**A table of ionisation energy, minimum direct gap and mean nearest-neighbour distance for films with (100) faces**

We calculated the ionisation energy, minimum direct gap and mean nearest-neighbour distance of 10 films with (100) faces with WC, using SIESTA. The results are shown in the table below.

| crystal | crystal structure | film | ionisation energy (eV) | minimum direct gap (eV) | mean nearest-neighbour distance (Å) |
|---|---|---|---|---|---|
| LaVO4(100) | I4_1/amd | 7.5 Å | 6.93 | 3.33 | 1.827 |
| La4Y2O9(100) | C2/m | 13.5 Å | 3.30 | 2.40 | 2.281 |
| Mg3ZnSn2O6(100) | – | 13 Å, Sn at the surface | 4.79 | 2.22 | 2.098 |
| KAuS(100) | Cmcm | 6.3 Å | 4.60 | 2.13 | 2.600 |
| LiAg2Br3(100) | Cmmm | 8.4 Å | 5.11 | 1.97 | 2.772 |
| AlInSbN3(100) | – | 10 Å, Sb at the surface | 4.90 | 1.92 | 1.984 |
| ScAlInN3(100) | – | 10 Å, Sc at the surface | 3.11 | 1.64 | 1.972 |
| LiAgF2(100) | Pmn2_1 | 9.4 Å | 5.90 | 1.58 | 1.957 |
| GeSnO4(100) | Cmmm | 12.9 Å | 7.89 | 0.45 | 1.931 |
| NaZnSb(100) | P4/nmm | 8.8 Å | 3.23 | 0.34 | 2.817 |

The crystal with the largest minimum direct gap is LaVO4(100) (3.33 eV), and the one with the smallest minimum direct gap is NaZnSb(100) (0.34 eV). It is natural to ask whether the mean nearest-neighbour distance and the minimum direct gap are linked. For the crystals in this table, there is no clear sign that they are.